## Crystals that contain gallium compared by Fermi velocity and formation energy

Values: Fermi velocity and formation energy of 10 crystals that contain gallium, obtained from PBEsol calculations run in CP2K 2026.2.

```
crystal      structure  mean Fermi velocity (×10⁵ m/s)  formation energy (eV/atom)
Mn3Ga           I4/mmm                           3.037                     −0.1426
Ti2AlGa           Cmmm                           3.271                     −0.4703
CsGaTeSe          Pmm2                           3.376                     −0.5647
MnGaNiPt         F-43m                           4.848                     −0.4148
YGa2            P6/mmm                           6.379                     −0.7361
GaInTeSe          P3m1                           6.447                     −0.2028
GaBiN2          P4/mmm                           7.624                      0.6312
Li2GaPd          F-43m                           8.619                     −0.5336
GaAs         rock salt                           9.818                     −0.0537
Ga2Pt     antifluorite                          10.379                     −0.5645
```

Of all entries, GaBiN2 has the highest formation energy, at 0.6312 eV/atom, while YGa2 has the lowest, at −0.7361 eV/atom. In this table, Fermi velocity and formation energy show no clear relation.